**Calculated band gap, static permittivity and refractive index for crystals of space group Pm that contain nitrogen**

For 11 crystals of space group Pm that contain nitrogen, band gap, static permittivity and refractive index were calculated with PBEsol, using the unnamed plane-wave code. The table gives the results.

| crystal | band gap (eV) | static relative permittivity | long-wavelength refractive index |
|---|---|---|---|
| SiGe4SnN8 | 1.9 | 12 | 2.318 |
| Al5B3N8 | 3.8 | 12 | 2.209 |
| HfSi3Ge2N8 | 2.6 | 11 | 2.278 |
| Sc3Al5N8 | 3.2 | 11 | 2.360 |
| Al2GaB5N8 | 3.9 | 9 | 2.234 |
| SiC3N4 | 1.3 | 8 | 2.420 |
| Al5In3N8 | 1.6 | 10 | 2.387 |
| Zr3Si3N8 | 1.9 | 13 | 2.485 |
| Zr2Si3GeN8 | 1.9 | 13 | 2.421 |
| Zr2HfSi3N8 | 2.0 | 12 | 2.514 |
| Si5GeN8 | 4.0 | 9 | 2.108 |

As a rule, where the band gap is larger, the refractive index is lower. Against the trend, Zr2HfSi3N8 has a larger band gap than Al5In3N8, 2.0 eV against 1.6 eV, and a refractive index that is higher, 2.514 against 2.387. Band gaps from PBEsol are usually smaller than measured ones.